# The minimum direct gaps of crystals of space group Fm-3m that contain oxygen

For this report I calculated the minimum direct gaps of 14 crystals of space group Fm-3m that contain oxygen, using rSCAN in VASP, and the results are gathered in the table below. The crystal structures had already been relaxed with r2SCAN before these calculations were done. It should be said that the mean atomic mass is taken from the formula and is not an output of the calculations.

```
crystal    minimum direct gap (eV)  mean atomic mass (u)
SrCaTi2O6                    2.282                    32
BaCaTi2O6                    2.205                    37
ZrTiGe2O6                    1.998                    38
SrCaZr2O6                    3.858                    41
BaCaZr2O6                    3.777                    46
SrCaSn2O6                    2.390                    46
Sr2AlBiO6                    0.751                    51
SrCaHf2O6                    4.273                    58
Sr2SnPbO6                    0.458                    60
ZrTiPb2O6                    2.882                    65
Sr2HfPbO6                    3.183                    66
Ba3WO6                       3.161                    69
ScTaPb2O6                    3.059                    74
AlPb2BiO6                    0.582                    75
```

In this table there is no clear relationship between the minimum direct gap and the mean atomic mass. In the series SrCaTi2O6 2.282 eV, SrCaZr2O6 3.858 eV, SrCaHf2O6 4.273 eV, only one element changes, moving down its group, and the minimum direct gap rises at each step.